# Computed density and volume per atom for a set of crystals of space group Ama2 that contain tellurium

For 6 crystals of space group Ama2 that contain tellurium, the table reports density and volume per atom as obtained from calculations with PET-OMat-S. These calculations were carried out in UPET 0.3.1. The column of mean atomic masses is derived from the formulas, not from the calculations.

| crystal | density (g/cm³) | volume per atom (Å³) | mean atomic mass (u) |
|---|---|---|---|
| Ag2GePbTe4 | 6.409 | 32.581 | 126 |
| CuAgHgGeTe4 | 6.277 | 31.580 | 119 |
| In2HgTe4 | 5.935 | 37.597 | 134 |
| CdCu2SiTe4 | 5.616 | 28.756 | 97 |
| BaMgTe2O7 | 5.393 | 14.802 | 48 |
| MgZnCd2Te4 | 5.018 | 34.123 | 103 |

Across the table, the volume per atom is largest for In2HgTe4 and smallest for BaMgTe2O7. The two values are 37.597 Å³ and 14.802 Å³. In most cases, a higher mean atomic mass goes with a larger volume per atom. The trend does not hold for Ag2GePbTe4 relative to MgZnCd2Te4. The mean atomic mass is higher for Ag2GePbTe4 (126 u) than for MgZnCd2Te4 (103 u). The volume per atom of Ag2GePbTe4 (32.581 Å³) is nonetheless smaller than that of MgZnCd2Te4 (34.123 Å³).